This table covers 7 crystals of three elements. Their degree of spin polarisation near the Fermi level, density of states near the Fermi level and maximum atomic spin moment come from PW91 calculations run in SIESTA. Structures come from a prior relaxation with PBE. The mean atomic mass is not a calculated result but follows from the formula.

```
crystal    structure  mean atomic mass (u)  degree of spin polarisation (%)  DOS within 0.2 eV of the Fermi level (states/eV per atom)  max. spin moment of an atom (μB)
MnFeCo2       P4/mmm                 57.16                             60.8                                                      0.508                               3.1
Co3Ni2Pd2        R3m                 72.43                             73.8                                                      1.318                               1.8
Co4NiRh           Cm                 66.22                             55.8                                                      0.972                               1.7
Co2Cu2Ag        R-3m                 70.57                             45.8                                                      0.545                               1.7
TaCrN2         P-3m1                 65.24                              8.5                                                      0.622                               1.6
TaVSe5          I4mm                 89.54                             49.6                                                      0.530                               1.2
TiMoN2          P3m1                 42.96                              7.2                                                      0.537                               0.2
```

The largest maximum atomic spin moment in the table belongs to MnFeCo2, at 3.1 μB, and the smallest to TiMoN2, at 0.2 μB. In most pairs, the crystal with the higher degree of spin polarisation near the Fermi level also has the larger maximum atomic spin moment. Co3Ni2Pd2 and MnFeCo2 run against this tendency: Co3Ni2Pd2 has the higher degree of spin polarisation near the Fermi level (73.8 % against 60.8 %), yet its maximum atomic spin moment is smaller, 1.8 μB against 3.1 μB. Of the crystals listed, 4 contain cobalt. Their mean maximum atomic spin moment is 2.1 μB, while that of the others is 1.0 μB.